Calculations with r2SCAN in GPAW gave the work function and density of states near the Fermi level for 11 films that contain titanium, which are tabulated below. The geometries were taken from an earlier relaxation with PBE.

| crystal | crystal structure | film | work function (eV) | DOS within 0.2 eV of the Fermi level (states/eV per atom) |
|---|---|---|---|---|
| Ti2Fe(001) | – | 12 Å, Fe at the surface | 3.92 | 1.4 |
| TiTa2W3(100) | P2/m | 11.2 Å | 3.79 | 1.1 |
| TiPt(100) | – | 9 Å, Pt at the surface | 4.38 | 1.1 |
| TiAl(110) | P4/mmm | 10.0 Å | 4.10 | 0.8 |
| TiGa3(100) | I4/mmm | 7.6 Å | 4.45 | 0.7 |
| TiIrSi2(010) | Pmc2_1 | 14.0 Å | 4.75 | 0.6 |
| TiNbAl6(010) | C2/m | 9.6 Å | 4.41 | 0.6 |
| TiH2(101) | I4/mmm | 7.6 Å | 4.08 | 0.5 |
| TiN(001) | rock salt | 10.6 Å | 2.81 | 0.4 |
| Ti3H4Cl2(101) | – | 8 Å, Cl at the surface | 3.90 | 0.4 |
| TiC(001) | – | 9 Å, Ti at the surface | 4.49 | 0.2 |

The work function ranged from 2.81 eV for TiN(001) to 4.75 eV for TiIrSi2(010). The density of states near the Fermi level and the work function did not follow each other in any evident way.